**Crystals that contain indium, computed band gaps**

Below are band gaps of 9 crystals that contain indium. The values come from HSE06 calculations run in the unnamed plane-wave code. Geometry came from a prior PBE relaxation. Mean atomic mass is not a calculated result. It follows from the formula.

| crystal | mean atomic mass (u) | band gap (eV) |
|---|---|---|
| GaIn3N4 (P-43m) | 58.8 | 0.8 |
| Al2GaInN4 (P3m1) | 36.8 | 2.3 |
| In6BiSb5 (P-4m2) | 125.6 | 0.0 |
| MgIn2S4 (spinel) | 54.6 | 2.7 |
| InAs (zinc blende) | 94.9 | 0.2 |
| InAgS2 (I-42d) | 71.7 | 1.4 |
| Sc3In2N5 (R-3m) | 43.5 | 2.3 |
| Sc8Al2GaInN12 (P-1) | 31.9 | 1.9 |
| V2In4O7 (P-3m1) | 51.8 | 1.3 |

In most pairs of crystals, the one with the higher mean atomic mass has the smaller band gap. Compare MgIn2S4 and Sc8Al2GaInN12: mean atomic mass is 54.6 u and 31.9 u, band gap is 2.7 eV and 1.9 eV. So MgIn2S4 has the higher mean atomic mass but the larger band gap. Band gap is largest for MgIn2S4, at 2.7 eV, and smallest for In6BiSb5, at 0.0 eV.